Mean nearest-neighbour distance and surface energy for a set of films with (100) faces

Here we consider 10 films with (100) faces and report their mean nearest-neighbour distance and surface energy, which were calculated at the PET-MAD-S 1.6 level with UPET.

```
crystal,crystal structure,film,mean nearest-neighbour distance (Å),surface energy (J/m²)
Pb6Te2SeS3(100),C2/m,6.6 Å,2.800,0.482
Sc2GeTe4(100),I-4m2,5.9 Å,2.779,0.192
TiAu4(100),I4/m,9.7 Å,2.777,1.631
In5Sb4As(100),I-4m2,9.3 Å,2.760,0.472
Ga2InSb3(100),I-4m2,8.9 Å,2.681,0.508
SrCdSi3(100),I4mm,9.3 Å,2.635,0.488
Al2In3Sb3As2(100),Imm2,8.9 Å,2.625,0.541
ThSO(100),P4/nmm,7.9 Å,2.488,1.146
Zr4P4C(100),I4/mmm,9.2 Å,2.414,0.851
Al4N3F3(100),C2,12.3 Å,1.837,1.946
```

The surface energy and the mean nearest-neighbour distance broadly move in opposite directions: where the surface energy is higher, the mean nearest-neighbour distance is usually smaller. An example of an exception is provided by TiAu4(100) and SrCdSi3(100). The surface energy is higher for TiAu4(100) (1.631 J/m²) than for SrCdSi3(100) (0.488 J/m²), but the mean nearest-neighbour distance is larger for TiAu4(100), at 2.777 Å against 2.635 Å. Among these crystals, Pb6Te2SeS3(100) has the largest mean nearest-neighbour distance, at 2.800 Å, while Al4N3F3(100) has the smallest, at 1.837 Å.